The volume per atom and density of crystals that contain tellurium compared

In the table that follows, each of 12 crystals that contain tellurium is listed with its volume per atom and density, as calculated in VASP with PBE. It should be kept in mind that such calculations cannot tell us whether every one of these crystals can be made. Some are known only on paper.

```
crystal,volume per atom (Å³),density (g/cm³)
LuNbTe2 (P-3m1),24.17,8.98
HgCdTe2 (P2),32.21,7.32
ZnCdTe2 (P6_3mc),32.89,5.46
In2CdTe4 (P1),37.21,5.43
MgMnTeO (Pm),17.14,5.40
In4TeSeS4 (P1),25.29,5.21
TeSe2 (P4_32_12),32.60,4.85
LiInTe2 (R3m),33.81,4.63
Zn5TeSeS3 (R3m),22.63,4.62
Al7Te10 (R32),33.96,4.21
Na8TeSeO10 (P1),12.48,3.66
Li2P2Te3S3 (Cm),29.36,3.14
```

In this set of crystals, knowing the density tells us little about the volume per atom. Dividing the mean atomic mass, in u, by the volume per atom, in Å³, and multiplying by 1.6605 gives the density in g/cm³. Although the density of ZnCdTe2 (5.46 g/cm³) is close to that of MgMnTeO (5.40 g/cm³), the two crystals differ clearly in volume per atom, with 32.89 Å³ and 17.14 Å³. The density is highest for LuNbTe2, at 8.98 g/cm³, and lowest for Li2P2Te3S3, at 3.14 g/cm³.